Maximum zone-centre phonon frequency without LO shift, bulk modulus, mean nearest-neighbour distance and minimum optical phonon frequency of crystals that contain gold

With the unnamed code, the maximum zone-centre phonon frequency without LO shift, bulk modulus, mean nearest-neighbour distance and minimum optical phonon frequency were computed at the PBEsol level for 10 crystals that contain gold, which are collected in the following table.

```
crystal             max. phonon at Γ, no LO shift (cm⁻¹)  bulk modulus (GPa)  mean nearest-neighbour distance (Å)  min. optical phonon at Γ (cm⁻¹)
AgAuPd2Sn (P3m1)                                     201              127.33                                2.668                            76.33
V8Au (I4/mmm)                                        342              202.39                                2.521                           117.39
CoAuSn8 (C222)                                       197               67.88                                2.686                            46.23
Au5Sn (R32)                                          142              146.55                                2.896                            41.68
CdAu2GeTe4 (I-42m)                                   205               52.39                                2.689                            18.94
Au3Sb (Pmm2)                                         136              116.75                                2.878                            34.86
Ba3Au2O6 (I4/mmm)                                    559              102.88                                2.245                            50.62
AgAuSn (I4/mmm)                                      149               99.27                                2.769                            39.33
CuAuSn8 (C222)                                       156               61.93                                2.772                            33.36
Ag3Au (Cu3Au type)                                   172              133.15                                2.868                           103.93
```

Of all entries, Au5Sn has the largest mean nearest-neighbour distance, at 2.896 Å, and Ba3Au2O6 the smallest, at 2.245 Å. In general, a higher maximum zone-centre phonon frequency without LO shift goes with a smaller mean nearest-neighbour distance in this table, although the relation does not hold for every pair. An exception to this tendency is Ag3Au: its maximum zone-centre phonon frequency without LO shift is higher than that of AgAuSn (172 cm⁻¹ against 149 cm⁻¹), yet its mean nearest-neighbour distance is larger (2.868 Å against 2.769 Å).